In this exercise we work with 11 crystals of space group R3m, whose volume per atom and density were computed at the PET-MAD-S 1.6 level in UPET 0.3.1. Unlike the other columns, the mean atomic mass comes from the chemical formula, not from the calculations.

| crystal | volume per atom (Å³) | mean atomic mass (u) | density (g/cm³) |
|---|---|---|---|
| ScAlO3 | 10.370 | 24 | 3.84 |
| Al3GaInN5 | 11.623 | 34 | 4.79 |
| Si7Ge | 20.455 | 34 | 2.73 |
| Li3ZnSn | 16.687 | 41 | 4.08 |
| Ba3TiMoO8 | 16.853 | 53 | 5.18 |
| KLiIBr | 31.042 | 63 | 3.38 |
| SiPbC2 | 14.180 | 65 | 7.59 |
| GeSnTeS | 27.367 | 88 | 5.32 |
| CdHgS2 | 25.751 | 94 | 6.08 |
| In3Pt2Sn | 21.982 | 142 | 10.74 |
| CdPb3Te2Se2 | 30.516 | 143 | 7.80 |

At the top of the range stands KLiIBr, with a volume per atom of 31.042 Å³. At the bottom stands ScAlO3, with 10.370 Å³. As a rule, though not without exceptions, a larger volume per atom goes together with a higher mean atomic mass in this table. Compare KLiIBr with In3Pt2Sn. With 31.042 Å³ against 21.982 Å³, KLiIBr has the larger volume per atom, and still its mean atomic mass is lower: 63 u against 142 u.